For 11 crystals of space group Immm, we calculated the band gap on the k-point mesh and maximum atomic spin moment using r2SCAN as implemented in VASP 6.6.1, and the results are collected here. The geometries used here come from earlier relaxations with PBE+U. Gaps under 0.1 eV are given as zero. The mean atomic mass is not a calculated result but follows directly from the formula.

```
crystal      gap on the k-point mesh (eV)  max. spin moment of an atom (μB)  mean atomic mass (u)
MnCd2O3                               0.0                              4.52                    55
MnZn2O3                               0.3                              4.50                    39
CaMn3Pt4O12                           0.0                              4.28                    59
Sr2Fe2CuO5                            0.0                              3.58                    43
LaCr4Cu3O12                           0.1                              2.65                    36
MgCo2O3                               0.2                              2.59                    32
Sr3Co2O5                              0.9                              2.50                    46
Ba2Co3O5                              0.6                              2.48                    53
Rb2VAuF8                              0.4                              1.81                    48
Zn2Ni11O13                            1.7                              1.65                    38
Ba2SrNi2O5                            0.7                              1.51                    56
```

The maximum atomic spin moment and the band gap on the k-point mesh broadly move in opposite directions: where the maximum atomic spin moment is larger, the band gap on the k-point mesh is mostly smaller. The trend does not hold for MnZn2O3 and Sr2Fe2CuO5. Although MnZn2O3 has the larger maximum atomic spin moment (4.50 μB versus 3.58 μB), its band gap on the k-point mesh of 0.3 eV is larger than the 0.0 eV of Sr2Fe2CuO5. The mean band gap on the k-point mesh comes to 0.1 eV across the 3 crystals that contain manganese, and to 0.6 eV across the others.